## Calculated band gap, mean nearest-neighbour distance and formation energy for crystals of space group Fmm2 that contain germanium

None of the values in this table are measured. The band gap, mean nearest-neighbour distance and formation energy of these 12 crystals of space group Fmm2 that contain germanium come from r2SCAN calculations carried out in the unnamed code.

| crystal | band gap (eV) | mean nearest-neighbour distance (Å) | formation energy (eV/atom) |
|---|---|---|---|
| Si3Ge4SnC8 | 1.89 | 1.94 | 0.15 |
| Co2Ni2Si7Ge | 0.00 | 2.30 | -0.37 |
| ZnAg2GeSe2S2 | 0.44 | 2.37 | -0.41 |
| MgAg2GeSe2S2 | 0.83 | 2.38 | -0.59 |
| Si9Ge2Sn | 0.35 | 2.38 | 0.15 |
| CdAg2GeSe2S2 | 0.54 | 2.39 | -0.41 |
| Ag2HgGeSe2S2 | 0.22 | 2.40 | -0.27 |
| Si9GeSn2 | 0.37 | 2.40 | 0.18 |
| NiIr3Si2Ge2 | 0.00 | 2.47 | -0.30 |
| W2MoSi4Ge2 | 0.00 | 2.60 | -0.20 |
| Ba4Mg2In2Si3Ge | 0.00 | 2.97 | -0.46 |
| Ba4Mg2In2SiGe3 | 0.00 | 2.98 | -0.54 |

In most cases, going to a crystal with a larger band gap brings a smaller mean nearest-neighbour distance. A counterexample is Si9GeSn2, which has a larger band gap than Co2Ni2Si7Ge (0.37 eV against 0.00 eV) and still a mean nearest-neighbour distance that is larger (2.40 Å against 2.30 Å). It helps to group the crystals. Those that contain tin, 3 in all, have a mean band gap of 0.87 eV, while the others come to 0.23 eV.